Net spin moments per atom for a set of crystals that contain nickel

The table below lists the net spin moments per atom of 12 crystals that contain nickel, as calculated with PBE in GPAW 26.7.0. It should be mentioned that the crystal structures had been relaxed with PBEsol before these values were calculated. Unlike the other columns, the mean atomic mass is not calculated but obtained from the formula of each crystal.

| crystal | structure | net moment per atom (μB) | mean atomic mass (u) |
|---|---|---|---|
| MgNiF4 | Cmmm | 0.3 | 26.50 |
| MnNiSb | half-Heusler | 1.3 | 78.46 |
| AlCoNiRh | I-4m2 | 0.5 | 61.88 |
| MnFeCo2Ni4 | Pmm2 | 1.3 | 57.93 |
| NiCu | Fdd2 | 0.1 | 61.12 |
| Ca2FeNiO6 | P4/mmm | 0.4 | 29.07 |
| FeNi | R-3m | 1.5 | 57.27 |
| Mn5Co4Ni | P4/mmm | 2.0 | 56.91 |
| FeNiB2 | P2_1/c | 0.0 | 34.04 |
| Y3Ni13B2 | P6/mmm | 0.1 | 58.41 |
| FeNi2Pt | Pmm2 | 1.2 | 92.08 |
| NiAs2O6 | P-31m | 0.2 | 33.84 |

Among these crystals, Mn5Co4Ni has the largest net spin moment per atom and FeNiB2 the smallest. No consistent connection between the net spin moment per atom and the mean atomic mass can be discerned in these data. Averaged over the 3 crystals that contain manganese, the net spin moment per atom is 1.5 μB. For the remaining crystals the mean is 0.5 μB.

These calculations say nothing about whether all of the crystals can be made. Some are purely hypothetical and exist only on paper.